The table below lists the effective electron mass and band gap of 11 crystals that contain magnesium, which I calculated with GLLB-SC in GPAW 26.7.0. The crystal structures were relaxed beforehand with PBEsol. Mean atomic mass is fixed by the formula, so it is not a result of these calculations.

| crystal | electron mass (mₑ) | mean atomic mass (u) | band gap (eV) |
|---|---|---|---|
| MgZnF4 (I4_1md) | 0.59 | 27.6 | 8.483 |
| MgSiN2 (Pna2_1) | 0.37 | 20.1 | 6.705 |
| Mg2SiGeN4 (P2_1) | 0.34 | 25.7 | 5.748 |
| MgS (rock salt) | 0.39 | 28.2 | 5.395 |
| Mg4Hf2SiGeN8 (P1) | 0.34 | 41.7 | 4.922 |
| Mg3Te2Se (Imm2) | 0.22 | 67.8 | 4.160 |
| MgSnO3 (cubic perovskite) | 0.29 | 38.2 | 3.813 |
| MgScSe2I (I-4m2) | 0.62 | 70.8 | 3.704 |
| MgGa2GeN4 (I-4) | 0.22 | 36.6 | 3.454 |
| Mg3CdTe2SeS (Pmm2) | 0.24 | 68.9 | 3.089 |
| Mg5Zn3Cd2Te10 (Pm) | 0.16 | 90.9 | 2.408 |

No crystal in the table exceeds MgZnF4 in band gap (8.483 eV), and none falls below Mg5Zn3Cd2Te10 (2.408 eV). Sorting the table by mean atomic mass puts most crystals in roughly the reverse order by band gap, so a higher mean atomic mass usually means a smaller band gap. An example against the trend: Mg3Te2Se has a higher mean atomic mass than MgGa2GeN4, 67.8 u compared with 36.6 u, and still a larger band gap, 4.160 eV compared with 3.454 eV. Crystals that contain tellurium (3 of them) average 3.219 eV in band gap, while the remaining ones average 5.278 eV.